Computed work function and density of states near the Fermi level of films with (100) faces that contain silicon

Here you find 6 films with (100) faces that contain silicon. For each of them, the work function and density of states near the Fermi level were calculated with PBEsol in VASP 6.6.1, and the table shows the results.

<table>
<tr><th>crystal</th><th>crystal structure</th><th>film</th><th>work function (eV)</th><th>DOS within 0.2 eV of the Fermi level (states/eV per atom)</th></tr>
<tr><td>NiIrRuSi6(100)</td><td>Imm2</td><td>7.8 Å</td><td>4.87</td><td>0.4</td></tr>
<tr><td>Ti2WSi3Ge3(100)</td><td>–</td><td>8 Å, Ge at the surface</td><td>4.77</td><td>0.5</td></tr>
<tr><td>MoSi2(100)</td><td>I4/mmm</td><td>8.0 Å</td><td>4.86</td><td>0.6</td></tr>
<tr><td>W3Si4Ge2(100)</td><td>Fmm2</td><td>4.6 Å</td><td>4.77</td><td>0.6</td></tr>
<tr><td>HfCoNiSi2(100)</td><td>P4/nmm</td><td>7.4 Å</td><td>4.66</td><td>0.8</td></tr>
<tr><td>Ti3VSi2(100)</td><td>–</td><td>10 Å, V at the surface</td><td>3.94</td><td>1.0</td></tr>
</table>

The largest work function in the table belongs to NiIrRuSi6(100) and the smallest work function to Ti3VSi2(100). As a tendency, a crystal with a larger work function has a lower density of states near the Fermi level. One exception is MoSi2(100), whose work function of 4.86 eV is larger than the 4.77 eV of Ti2WSi3Ge3(100), whilst its density of states near the Fermi level, 0.6 states/eV per atom, is higher than 0.5 states/eV per atom.